**Ionisation energy, electron affinity and minimum direct gap of sheets that contain phosphorus**

The table below holds 9 sheets that contain phosphorus. Its columns give the ionisation energy, electron affinity and minimum direct gap. The values come from calculations with PBE+D3(BJ) in GPAW.

```
crystal          form  ionisation energy (eV)  electron affinity (eV)  minimum direct gap (eV)
AsP          2 layers                    4.38                    4.12                      0.3
SiP2         3 layers                    5.12                    4.27                      0.8
P2Se3        3 layers                    5.24                    3.72                      1.7
Al2PCl   single layer                    5.70                    5.03                      1.8
B4PN3        2 layers                    5.99                    3.19                      3.1
Pd3P2S8      3 layers                    6.20                    4.72                      1.6
SnP2S6   single layer                    6.20                    4.85                      1.4
SbPO4    single layer                    6.70                    2.31                      4.5
AsPO4        2 layers                    8.67                    4.52                      4.2
```

SbPO4 has the largest minimum direct gap here, 4.5 eV. AsP has the smallest, 0.3 eV. Crystals with a higher ionisation energy mostly have a larger minimum direct gap as well. This is a tendency, not a strict rule. SnP2S6 and Al2PCl do not fit the tendency. SnP2S6 has a higher ionisation energy (6.20 eV, against 5.70 eV for Al2PCl). Its minimum direct gap is smaller all the same (1.4 eV, against 1.8 eV).